**Crystals that contain magnesium: bulk modulus, transverse speed of sound, effective hole mass and effective electron mass**

Each row of the table is one of 9 crystals that contain magnesium, and the columns give its bulk modulus, transverse speed of sound, effective hole mass and effective electron mass. The numbers were calculated in VASP 6.6.1 with PBEsol.

```
crystal                bulk modulus (GPa)  transverse speed of sound (km/s)  hole mass (mₑ)  electron mass (mₑ)
MgGeSbAs (I2_12_12_1)                48.4                              2.16           0.089                0.05
Mg3Zn3Te5Se (P31m)                   43.5                              1.85           0.324                0.11
MgZn2SeS2 (Imm2)                     66.8                              2.57           0.419                0.17
Mg3HgSeS3 (P3m1)                     55.6                              2.04           0.406                0.17
CaMg7Ge4 (P-43m)                     50.2                              3.49           0.389                0.24
MgZnO2 (R3m)                        132.9                              3.17           0.780                0.24
MgCdGe2O6 (R3)                      167.0                              3.55           2.122                0.26
MgCdSnS3 (P3m1)                      74.2                              2.65           0.526                0.27
MgCdSi2P4 (I-4)                      79.8                              3.39           0.346                0.41
```

As a rule, the transverse speed of sound is higher where the effective electron mass is larger. This is a tendency, not a strict law. Compare MgCdSnS3 with CaMg7Ge4. Although MgCdSnS3 has the larger effective electron mass (0.27 mₑ, against 0.24 mₑ), its transverse speed of sound of 2.65 km/s is lower than the 3.49 km/s of CaMg7Ge4. Of the crystals listed, MgCdGe2O6 has the highest transverse speed of sound (3.55 km/s) and Mg3Zn3Te5Se the lowest (1.85 km/s). On average, the transverse speed of sound is 2.15 km/s for the 3 crystals that contain selenium, and 3.07 km/s for the rest.